Crystals of two elements: volumes per atom

This table gathers calculated volumes per atom for 9 crystals of two elements. The calculations were done in VASP with PBE. The mean atomic mass in the table is not a result of the calculations. It follows directly from the formula.

| crystal | structure | mean atomic mass (u) | volume per atom (Å³) |
|---|---|---|---|
| ScSi8 | P6/mmm | 30 | 17.6 |
| Ca3H | I4/mmm | 30 | 34.0 |
| ZrS2 | P4/mmm | 52 | 26.8 |
| BeSe2 | P6_3/mmc | 56 | 19.3 |
| Hf3H4 | I4/mmm | 77 | 10.9 |
| Cd3F | P4/mmm | 89 | 19.7 |
| CrI | P6/mmm | 89 | 35.7 |
| Cd4Se3 | P-3m1 | 98 | 25.9 |
| PtC | CsCl type | 104 | 11.1 |

CrI has the largest volume per atom here, 35.7 Å³, while Hf3H4 has the smallest volume per atom, 10.9 Å³. Sorting by mean atomic mass leaves the volume per atom without a clear pattern.